### Crystals that contain gold, calculated density and elastic constant C11

The table lists density and elastic constant C11 for 7 crystals that contain gold, calculated with rVV10 in the unnamed plane-wave code.

```
crystal   structure  density (g/cm³)  C11 (GPa)
Au2ReCl6        R-3             6.20      30.55
Au5HCl4      I4/mmm             7.69      21.23
MgAu      CsCl type            10.03     101.50
LiAu      CsCl type            10.83      57.82
MnAu      CsCl type            12.42     127.21
CdAu      CsCl type            12.95      90.50
ZnAu      CsCl type            13.15     115.63
```

The density is mostly higher where the elastic constant C11 is higher. Compare Au2ReCl6 with Au5HCl4. With 30.55 GPa, Au2ReCl6 has the higher elastic constant C11 (against 21.23 GPa), yet its density of 6.20 g/cm³ is lower than the 7.69 g/cm³ of Au5HCl4. Of all entries, MnAu has the highest elastic constant C11 (127.21 GPa) and Au5HCl4 the lowest (21.23 GPa).